## Point defects in crystals that contain caesium: defect formation energy, maximum shift of a host atom and outward shift of the neighbours

Here we compare 7 point defects in crystals that contain caesium by their defect formation energy, maximum shift of a host atom and outward shift of the neighbours. All values come from calculations with MACE-MPA-0 in MACE 0.3.16.

| crystal | crystal structure | defect | defect formation energy (eV) | max. shift of a host atom (Å) | mean outward shift of neighbours (Å) |
|---|---|---|---|---|---|
| CsLaS2 | R-3m | La vacancy, +2% biaxial strain in the (0001) plane, cell of 27 atoms | 9.248 | 0.60 | 0.587 |
| CsCaH3 | R-3m | H vacancy, −1% biaxial strain in the (111) plane, cell of 44 atoms | 0.588 | 0.19 | 0.192 |
| CsCl | rock salt | Cs vacancy, cell of 31 atoms | 2.858 | 0.15 | 0.151 |
| CsRbOs4O12 | F-43m | O vacancy (site 2 of 2), cell of 35 atoms | 3.210 | 0.39 | 0.141 |
| Cs4PtIrF12 | P-3m1 | Cs vacancy (site 2 of 2), cell of 35 atoms | 4.443 | 0.58 | 0.102 |
| CsPbBr3 | I4/mcm | Br-on-Pb antisite, cell of 30 atoms | 3.342 | 0.89 | 0.041 |
| CsRbGa2S4 | C2 | Rb-on-Cs antisite, cell of 32 atoms | 0.156 | 0.11 | −0.041 |

When we move to crystals whose defect formation energy is higher, the maximum shift of a host atom mostly becomes larger too. The tendency does not hold for the La vacancy in CsLaS2 and the Br-on-Pb antisite in CsPbBr3. Although the La vacancy in CsLaS2 has a higher defect formation energy (9.248 eV against 3.342 eV), its maximum shift of a host atom is smaller than that of the Br-on-Pb antisite in CsPbBr3 (0.60 Å against 0.89 Å). Of all entries, the Br-on-Pb antisite in CsPbBr3 has the largest maximum shift of a host atom, at 0.89 Å, and the Rb-on-Cs antisite in CsRbGa2S4 the smallest maximum shift of a host atom, at 0.11 Å.

The defects are neutral, and their energies refer to atoms exchanged with the pure elements.